Table of maximum shift of a host atom and outward shift of the neighbours for a set of point defects in crystals that contain tellurium

Here are 16 point defects in crystals that contain tellurium with their maximum shift of a host atom and outward shift of the neighbours. Every value was computed with PBE+D3(BJ), and the runs were done in VASP.

```
crystal,crystal structure,defect,max. shift of a host atom (Å),mean outward shift of neighbours (Å)
Sb2TeSeS,R3m,"S-on-Sb antisite (6-fold site), cell of 35 atoms",0.216,-0.02
As2Te3,C2/m,"Te vacancy (site 2 of 3), cell of 29 atoms",0.642,0.15
PbBi4Te7,P-3m1,"Te-on-Bi antisite (site 2 of 2), cell of 36 atoms",0.069,-0.04
InSbTe2Se,R3m,"Te vacancy (next to 3 In), cell of 34 atoms",0.286,0.28
MoTeSe,P-6m2,"Mo vacancy (next to 6 Te), cell of 23 atoms",0.108,-0.11
InTe,P-6m2,"Te vacancy (site 2 of 2), cell of 31 atoms",0.360,-0.35
BiSbTe2,P3m1,"Sb vacancy (site 3 of 3), cell of 35 atoms",0.140,-0.13
Te,C2,"Te vacancy (site 2 of 2), −2% biaxial strain in the (11-20) plane, cell of 23 atoms",0.241,-0.12
BiTe,P-3m1,"Bi vacancy (site 1 of 3), cell of 35 atoms",0.212,-0.02
WTeS,P-6m2,"Te-on-W antisite (next to 6 S), cell of 24 atoms",0.144,0.14
Sn2TeSeS2,P3m1,"S-on-Sn antisite (next to 3 Se and 3 Te), −0.75% biaxial strain in the (0001) plane, cell of 24 atoms",0.171,-0.12
BiSb3Te5Se,R3m,"Te-on-Sb antisite (site 2 of 3), cell of 30 atoms",0.152,0.02
IrTe2,CdI2 type,"Ir vacancy, cell of 26 atoms",0.065,0.06
NiTe2,CdI2 type,"Ni vacancy, cell of 26 atoms",0.107,0.10
NbWTe2S2,P-6m2,"S vacancy, cell of 23 atoms",0.427,0.15
Ti2Sn2TeS7,Pm,"S-on-Sn antisite (site 2 of 2), cell of 24 atoms",0.128,-0.10
```

At the top of the range, the maximum shift of a host atom of the Te vacancy in As2Te3 is largest, at 0.642 Å. At the bottom sits the Ir vacancy in IrTe2, with 0.065 Å. There is no clear link between the outward shift of the neighbours and the maximum shift of a host atom in these results.